Calculations with revPBE in GPAW 26.7.0 gave the density, lattice parameter c and minimum direct gap of 7 crystals of space group P-4m2 that contain oxygen, which are listed in the table.

```
crystal  density (g/cm³)  c (Å)  minimum direct gap (eV)
HfSnO4             8.416   5.45                     1.86
ZrHfO4             7.952   5.30                     4.33
HfGeO4             7.831   5.52                     0.89
ZrSnO4             6.335   5.49                     1.92
GeSnO4             6.159   5.88                     0.67
ZrGeO4             5.628   5.57                     0.98
TiGeO4             4.776   5.80                     1.97
```

- Of all entries, HfSnO4 gave the highest density (8.416 g/cm³) and TiGeO4 the lowest (4.776 g/cm³).
- In general, the lattice parameter c was smaller where the density was higher.
- An exception appeared between HfSnO4 and ZrHfO4. The density was 8.416 g/cm³ for HfSnO4 and 7.952 g/cm³ for ZrHfO4, but the lattice parameter c was 5.45 Å and 5.30 Å, so the lattice parameter c of HfSnO4 was larger.
- The series TiGeO4 4.776 g/cm³, ZrGeO4 5.628 g/cm³, HfGeO4 7.831 g/cm³ differed in one element only, taken down a group, and the density grew at each step.
- For the 3 entries that contain hafnium, the mean density came to 8.066 g/cm³. For the others it came to 5.724 g/cm³.